Below are calculated values of net spin moment per atom and density of states near the Fermi level for 7 crystals that contain ruthenium. All calculations used revPBE in SIESTA. The geometries used here come from an earlier relaxation with PBE.

```
crystal	net moment per atom (μB)	DOS within 0.2 eV of the Fermi level (states/eV per atom)
Co2Ru4WMo (P-6m2)	0.4	1.12
TiRuO4 (Cmmm)	0.2	0.57
K2RuBr3Cl3 (R3m)	0.2	0.65
AlFeNiRu (F-43m)	1.0	0.75
Ni3Ru3P4 (Pmm2)	0.0	0.56
BaSrRu2O6 (Amm2)	0.1	0.61
Sr2TiRuO6 (I4/m)	0.2	0.26
```

- Of all entries, AlFeNiRu has the largest net spin moment per atom (1.0 μB). The smallest belongs to Ni3Ru3P4 (0.0 μB).
- Most crystals with a larger net spin moment per atom also show a higher density of states near the Fermi level.
- One exception is Sr2TiRuO6 against BaSrRu2O6: Sr2TiRuO6 has the larger net spin moment per atom (0.2 μB against 0.1 μB), yet its density of states near the Fermi level is lower (0.26 states/eV per atom against 0.61 states/eV per atom).